This table holds calculated mean nearest-neighbour distance and minimum optical phonon frequency for 12 crystals of space group Imma that contain oxygen. The method is SevenNet-0, and the program is SevenNet 0.13.0. The mean atomic mass is not a calculated result. It follows from the formula.

| crystal | mean nearest-neighbour distance (Å) | min. optical phonon at Γ (cm⁻¹) | mean atomic mass (u) |
|---|---|---|---|
| BaTi2SnO7 | 2.0389 | -247.9 | 42 |
| BaHfTi2O7 | 2.0337 | -241.7 | 48 |
| BaZrTi2O7 | 2.0370 | -227.4 | 40 |
| TiMnZnO4 | 2.0074 | -104.1 | 33 |
| ScAlO3 | 1.9343 | -88.3 | 24 |
| SrPbO3 | 2.2633 | -43.9 | 69 |
| ZnCdSiO4 | 1.9082 | -28.3 | 39 |
| AlInO3 | 1.9616 | 36.5 | 38 |
| ZnCdSnO4 | 2.0885 | 49.1 | 51 |
| ZnCdGeO4 | 1.9964 | 59.1 | 45 |
| MgZnSnO4 | 2.0469 | 71.4 | 39 |
| YAlO3 | 1.9780 | 105.8 | 33 |

Crystals with a larger mean nearest-neighbour distance mostly have a higher mean atomic mass too. MgZnSnO4 and ZnCdGeO4 go against this. MgZnSnO4 has the larger mean nearest-neighbour distance, 2.0469 Å to 1.9964 Å, while its mean atomic mass of 39 u is lower than the 45 u of ZnCdGeO4. The negative entries in the phonon table are not errors. They stand for imaginary frequencies, and an imaginary frequency means the structure is not stable in the form given.